In the following table, 9 crystals that contain molybdenum are compared by their Poisson's ratio and shear modulus, each value calculated with EAM in LAMMPS 22 Jul 2025.

```
crystal,structure,Poisson's ratio,shear modulus (GPa)
TaW14Mo,I-42m,0.29,130
TaW2Mo,Ama2,0.30,124
TaW2Mo,C2/m,0.30,123
Ta3WMo2,Amm2,0.32,95
ZrMo2,cubic Laves,0.33,90
TiMo2,cubic Laves,0.31,70
Ta4Co2WMo,P4/mmm,0.36,52
Ta2CoMo,Heusler,0.37,50
Ag4Mo,I4/m,0.36,33
```

The shear modulus spans from 33 GPa for Ag4Mo up to 130 GPa for TaW14Mo. A tendency can be seen for the Poisson's ratio to be lower in crystals whose shear modulus is higher. Ta3WMo2 and TiMo2 run against this tendency: the shear modulus of Ta3WMo2 is higher (95 GPa against 70 GPa), yet its Poisson's ratio is higher (0.32 against 0.31). The 5 crystals that contain tungsten have a mean shear modulus of 105 GPa, the others one of 61 GPa.